Calculated with optB88-vdW in CP2K, the maximum zone-centre phonon frequency without LO shift and formation energy of 21 crystals that contain tungsten are collected in the table below. No calculation is involved in the mean atomic mass, which is taken from the formula.

```
crystal,structure,mean atomic mass (u),"max. phonon at Γ, no LO shift (cm⁻¹)",formation energy (eV/atom)
WTe2,P6_3/mmc,146.3,231.5,0.026
W3Te5Se,Cm,140.9,247.1,-0.119
W3Te5S,Cm,135.7,346.8,-0.192
WSn3Te8,P-6m2,130.1,174.2,0.096
NbWTe2Se2,P3m1,115.0,276.6,-0.414
WSe2,P6_3/mmc,113.9,296.3,-0.536
HfWSe4,Cm,113.0,245.7,-0.806
ZrWTe2S2,P-6m2,99.1,389.7,-0.693
ReWSe2S2,P-6m2,98.7,411.6,-0.537
HfWCN,P4/mmm,97.1,582.1,-0.776
TiWTe2S2,P-6m2,91.8,387.2,-0.660
WSnSe2S2,P3m1,87.4,331.5,-0.339
NbWSe2S2,P3m1,83.1,389.7,-0.936
WS2,R3m,82.7,420.4,-1.041
WSi2,I4/mmm,80.0,422.9,-0.165
La2WS6,R-3,72.7,400.0,-1.579
WSnS4,P-6m2,71.8,399.4,-0.499
W2MoSi6,C222,70.2,402.6,-0.112
WS3,P6/mmm,70.0,453.1,-0.242
WMo3S8,Imm2,60.7,451.1,-1.071
AlWS4,Cmmm,56.5,431.0,-0.811
```

Crystals with a higher maximum zone-centre phonon frequency without LO shift mostly have a lower mean atomic mass. One exception is HfWCN: its maximum zone-centre phonon frequency without LO shift is higher than that of WSnS4 (582.1 cm⁻¹ against 399.4 cm⁻¹), yet its mean atomic mass is higher (97.1 u against 71.8 u). Another such case involves W3Te5S and HfWSe4. Although the maximum zone-centre phonon frequency without LO shift of W3Te5S (346.8 cm⁻¹) is higher than that of HfWSe4 (245.7 cm⁻¹), the mean atomic mass of W3Te5S is higher, at 135.7 u compared with 113.0 u. The 7 crystals that contain tellurium have a mean maximum zone-centre phonon frequency without LO shift of 293.3 cm⁻¹, the others one of 402.7 cm⁻¹. The highest maximum zone-centre phonon frequency without LO shift in the table belongs to HfWCN (582.1 cm⁻¹), the lowest to WSn3Te8 (174.2 cm⁻¹).